How crystals of space group Pn-3m compare in mean nearest-neighbour distance, maximum zone-centre phonon frequency without LO shift and minimum optical phonon frequency

What follows are the calculated mean nearest-neighbour distance, maximum zone-centre phonon frequency without LO shift and minimum optical phonon frequency of 6 crystals of space group Pn-3m. The method was PET-OMat-S, and the program was UPET.

```
crystal,mean nearest-neighbour distance (Å),"max. phonon at Γ, no LO shift (cm⁻¹)",min. optical phonon at Γ (cm⁻¹)
Hg2O,2.289,314.77,-199.2
Hg3As2,2.845,121.90,-34.8
In2O,2.231,250.26,-85.8
Cu3Sb2,2.579,206.59,-46.0
Li2O,1.809,722.03,-133.9
Cd3Sb2,2.970,122.30,-38.0
```

Look down the table, and a pattern appears. A higher maximum zone-centre phonon frequency without LO shift generally goes with a lower minimum optical phonon frequency. Li2O and Hg2O go against this tendency. Li2O has the higher maximum zone-centre phonon frequency without LO shift, 722.03 cm⁻¹ against 314.77 cm⁻¹. Yet its minimum optical phonon frequency is higher, -133.9 cm⁻¹ against -199.2 cm⁻¹.

The phonon frequencies are listed below. Where a value is negative, the frequency is in fact imaginary. That is a sign that this arrangement of atoms is not stable.